Ionisation energy, band gap and electron affinity of single layers that contain selenium

This entry covers 14 single layers that contain selenium. Their ionisation energy, band gap and electron affinity were calculated with optB88-vdW, using CP2K 2026.2.

| crystal | ionisation energy (eV) | band gap (eV) | electron affinity (eV) |
|---|---|---|---|
| ZrSnSe2S2 | 6.1 | 0.0 | 6.02 |
| BiSb5Se9 | 5.8 | 0.7 | 5.08 |
| Bi2Se3 | 6.2 | 0.9 | 5.23 |
| Pb2SeS | 4.6 | 1.6 | 3.06 |
| Pb8Se5S3 | 4.6 | 1.5 | 3.10 |
| BiSbTe2Se | 5.4 | 0.8 | 4.66 |
| Bi5SbSe9 | 6.0 | 0.8 | 5.16 |
| Ge2SeS | 5.1 | 1.6 | 3.54 |
| Bi2Sb4Se9 | 5.8 | 0.7 | 5.09 |
| SbAsTe2Se | 5.2 | 0.7 | 4.43 |
| Hf3Se5S | 6.0 | 0.8 | 5.21 |
| InSe | 6.2 | 1.4 | 4.79 |
| GaSe | 6.1 | 1.7 | 4.33 |
| PtSe2 | 5.8 | 1.3 | 4.52 |

Crystals with a larger band gap mostly have a smaller electron affinity. The tendency has exceptions. Compare Bi2Se3 with SbAsTe2Se. The band gap of Bi2Se3 is larger, at 0.9 eV versus 0.7 eV. Its electron affinity, at 5.23 eV versus 4.43 eV, is larger all the same. Split the table into the 5 crystals that contain antimony and the rest. The mean band gap is 0.7 eV for the first group and 1.2 eV for the second. GaSe has the largest band gap in the table, at 1.7 eV. ZrSnSe2S2 has the smallest, at 0.0 eV.